Crystals that contain zirconium and their calculated effective hole mass, volume per atom and effective electron mass

The following table covers 7 crystals that contain zirconium. Their effective hole mass, volume per atom and effective electron mass are not measured values but results of PBEsol calculations that I carried out with VASP.

| crystal | hole mass (mₑ) | volume per atom (Å³) | electron mass (mₑ) |
|---|---|---|---|
| ZrSi4Ge2SnO16 (Cm) | 1.5 | 9.35 | 0.4 |
| ZrAl2PbO6 (R32) | 1.2 | 10.42 | 1.3 |
| Zr3SnO8 (Immm) | 1.9 | 12.64 | 0.6 |
| Zr2TiSnPb4O12 (I4mm) | 0.6 | 13.74 | 0.3 |
| ZrHf3Ni4Sn4 (P-43m) | 0.6 | 18.39 | 0.5 |
| Zr4PdPt3Ge4 (P-43m) | 0.4 | 19.13 | 0.9 |
| ZrHfS4 (Pc) | 0.4 | 19.24 | 0.8 |

A larger effective hole mass usually goes with a smaller volume per atom in this table. Zr3SnO8 does not fit this tendency: its effective hole mass is larger than that of ZrSi4Ge2SnO16 (1.9 mₑ against 1.5 mₑ), yet its volume per atom is larger (12.64 Å³ against 9.35 Å³). ZrHfS4 has the largest volume per atom in the table, at 19.24 Å³, while ZrSi4Ge2SnO16 has the smallest, at 9.35 Å³. Of the crystals in the table, 4 contain oxygen. Their mean volume per atom is 11.54 Å³, compared with 18.92 Å³ for the remaining ones. Such calculations cannot establish that all of these crystals can be made. Some of them have only been described on paper.